## Computed minimum direct gap, density and volume per atom for crystals of three elements

Using SIESTA with vdW-DF-cx, the minimum direct gap, density and volume per atom were calculated for 9 crystals of three elements, and the results are collected below. The mean atomic mass column follows from the formulas and is not an outcome of the calculations.

```
crystal      structure  minimum direct gap (eV)  density (g/cm³)  volume per atom (Å³)  mean atomic mass (u)
Sb2Te2Se           R3m                     0.20            6.202                 30.94                   116
WSeS             P-6m2                     1.05            8.613                 18.95                    98
HfSeS             P2/m                     0.67            6.982                 22.95                    97
Hf2SeS3             Cm                     0.42            6.692                 22.01                    89
Ca2MgTe3            Cc                     3.02            3.349                 40.27                    81
La2SeO2          P-3m1                     2.78            6.301                 20.49                    78
NbRhSi    half-Heusler                     0.75            7.331                 16.90                    75
SrAl2Se4          Cccm                     3.14            4.061                 26.72                    65
ZnGeO3            Amm2                     1.48            4.335                 14.25                    37
```

Of all entries, the minimum direct gap is largest for SrAl2Se4, at 3.14 eV, and smallest for Sb2Te2Se, at 0.20 eV. The table shows mean atomic mass and minimum direct gap moving in opposite directions: where the mean atomic mass is higher, the minimum direct gap is mostly smaller. The tendency does not hold for WSeS and Hf2SeS3. Although WSeS has a higher mean atomic mass (98 u, against 89 u for Hf2SeS3), its minimum direct gap of 1.05 eV is larger than the 0.42 eV of Hf2SeS3. Ca2MgTe3 and NbRhSi also do not follow the trend. The mean atomic mass is higher for Ca2MgTe3 (81 u) than for NbRhSi (75 u), while the minimum direct gap of Ca2MgTe3 (3.02 eV) is larger than that of NbRhSi (0.75 eV). A mean minimum direct gap of 0.71 eV is found for the 3 entries that contain sulfur, as against 1.90 eV for the others.